The following table contains calculated mean nearest-neighbour distance and density of states near the Fermi level for 8 crystals that contain germanium. The calculations were done with PBEsol in VASP.

| crystal | structure | mean nearest-neighbour distance (Å) | DOS within 0.2 eV of the Fermi level (states/eV per atom) |
|---|---|---|---|
| ZrTiSiGe | Pmmm | 2.70 | 0.525 |
| GeSnSbCl | Amm2 | 2.89 | 0.455 |
| NbSi2Ge2C | P3m1 | 2.19 | 0.395 |
| InAuGe | half-Heusler | 2.77 | 0.362 |
| CoNi2PdGe4 | Pm | 2.35 | 0.326 |
| SrRh2Ge2 | I4/mmm | 2.61 | 0.306 |
| Ni3RuGe4 | Pm | 2.36 | 0.289 |
| Ge2SnPb3 | P3m1 | 2.71 | 0.211 |

Within this set, the mean nearest-neighbour distance and the density of states near the Fermi level vary without any evident connection. GeSnSbCl has the largest mean nearest-neighbour distance in the table, at 2.89 Å, while the smallest mean nearest-neighbour distance, 2.19 Å, belongs to NbSi2Ge2C.